### Surface energy, work function and mean nearest-neighbour distance of films with (101) faces

Here we look at 11 films with (101) faces. The table shows their surface energy, work function and mean nearest-neighbour distance. We calculated these values with PBE, using VASP.

\begin{tabular}{lrrrrr}
\hline
crystal & crystal structure & film & surface energy (J/m²) & work function (eV) & mean nearest-neighbour distance (Å) \\
\hline
La2InCu2(101) & P4/mbm & 3.5 Å & 0.97 & 2.941 & 2.7502 \\
Zr2Zn(101) & I4/mmm & 12.6 Å & 1.66 & 3.388 & 2.9210 \\
Sc2Co(101) & I4/mcm & 8.4 Å & 1.32 & 3.409 & 2.5621 \\
Mg2Zn(101) & I4/mmm & 6.2 Å & 0.80 & 3.558 & 2.8299 \\
PdPb2(101) & I4/mcm & 4.5 Å & 0.48 & 4.019 & 2.8182 \\
Ta2Co(101) & I4/mcm & 9.7 Å & 2.78 & 4.273 & 2.5159 \\
CrSb2(101) & I4/mcm & 10.8 Å & 0.60 & 4.341 & 2.7533 \\
Al2Cu(101) & I4/mcm & 9.5 Å & 1.13 & 4.522 & 2.5180 \\
Co2B(101) & I4/mcm & 6.5 Å & 2.67 & 4.664 & 2.0392 \\
NiRuSi4(101) & P4/mmm & 9.6 Å & 1.16 & 4.965 & 2.3503 \\
NiRu(101) & P4/mmm & 8.5 Å & 2.02 & 5.126 & 2.4991 \\
\hline
\end{tabular}

Which crystal has the largest mean nearest-neighbour distance? The answer is Zr2Zn(101), with 2.9210 Å. The smallest mean nearest-neighbour distance is found for Co2B(101), with 2.0392 Å. A pattern appears when we sort by work function. As the work function becomes larger, the mean nearest-neighbour distance mostly becomes smaller. Some crystals may break the pattern. The trend has exceptions, and Mg2Zn(101) and La2InCu2(101) are one example. Mg2Zn(101) has a larger work function than La2InCu2(101) (3.558 eV versus 2.941 eV). Still, the mean nearest-neighbour distance of Mg2Zn(101) is larger (2.8299 Å versus 2.7502 Å).